**Calculated mean nearest-neighbour distance and band gap of crystals that contain zirconium**

The table lists the mean nearest-neighbour distance and band gap of 13 crystals that contain zirconium, calculated with r2SCAN+D3(BJ) in the unnamed code.

```
crystal             mean nearest-neighbour distance (Å)  band gap (eV)
ZrTiGe2O8 (C222)                                  1.906            3.2
SrZrAl2O6 (P4/mmm)                                1.973            2.1
ZrTiO4 (I-4m2)                                    1.979            2.6
ZrSnO4 (I4_1/a)                                   2.004            4.0
Zr3HfO8 (Cmmm)                                    2.091            4.2
ZrO2 (R-3m)                                       2.112            4.5
Zr3HfS8 (P-3m1)                                   2.549            1.2
Zr2HfSe2S4 (Cm)                                   2.574            1.0
ZrTiSi3Ge (C2)                                    2.601            0.0
Zr2Se3S (Cm)                                      2.624            0.7
ZrSe2 (Pca2_1)                                    2.646            0.9
Zr2Se3S (P-3m1)                                   2.666            0.1
ZrSe2 (fluorite)                                  2.837            0.0
```

The largest mean nearest-neighbour distance belongs to ZrSe2 (fluorite) (2.837 Å) and the smallest to ZrTiGe2O8 (1.906 Å). There is a general tendency for the mean nearest-neighbour distance to decrease as the band gap increases. ZrO2 and SrZrAl2O6 go against this: ZrO2 has the larger band gap (4.5 eV against 2.1 eV), yet its mean nearest-neighbour distance is larger (2.112 Å against 1.973 Å).